### Calculated volume per atom, minimum direct gap and density for crystals of two elements

For 14 crystals of two elements, the volume per atom, minimum direct gap and density were calculated with revTPSS using VASP 6.6.1, and the results are collected in the table. The mean atomic mass in the table was not a result of the calculations but followed from the formula of each crystal.

```
crystal,structure,volume per atom (Å³),mean atomic mass (u),minimum direct gap (eV),density (g/cm³)
WO3,ReO3 type,14.0,57.96,1.499,6.87
Ge3N4,Fd-3m,10.2,39.13,1.923,6.34
SiO2,P3_221,13.2,20.03,6.272,2.52
CsF,rock salt,27.6,75.95,6.006,4.57
HfO2,Pca2_1,11.1,70.16,4.640,10.54
La2O3,P-3m1,16.3,65.16,4.017,6.64
TiO2,P4_2/mnm,10.6,26.62,1.927,4.16
HfO2,P2_1/c,11.4,70.16,4.175,10.19
Al2O3,R3m,9.2,20.39,4.114,3.69
TeSe2,P4_32_12,30.9,95.18,1.000,5.12
HfO2,P4_2/nmc,11.0,70.16,4.754,10.61
SnS2,Fd-3m,23.5,60.94,1.391,4.31
SiO2,C222_1,15.7,20.03,5.918,2.11
HfO2,I4_1/amd,14.0,70.16,4.761,8.32
```

Of the crystals in the table, HfO2 (P4_2/nmc) had the highest density, at 10.61 g/cm³, and SiO2 (C222_1) the lowest density, at 2.11 g/cm³. The density and the mean atomic mass mostly rose together: crystals with a higher density generally showed a higher mean atomic mass. Comparing WO3 with CsF went against the tendency: the density of WO3 was higher (6.87 g/cm³ against 4.57 g/cm³), yet its mean atomic mass was lower (57.96 u against 75.95 u). Since density is mean atomic mass over volume per atom, the larger volume per atom of CsF (27.6 Å³, compared with 14.0 Å³ for WO3) made it the less dense of the two despite its heavier atoms. Splitting the table gave a mean density of 9.91 g/cm³ for the 4 crystals that contain hafnium and of 4.63 g/cm³ for the rest.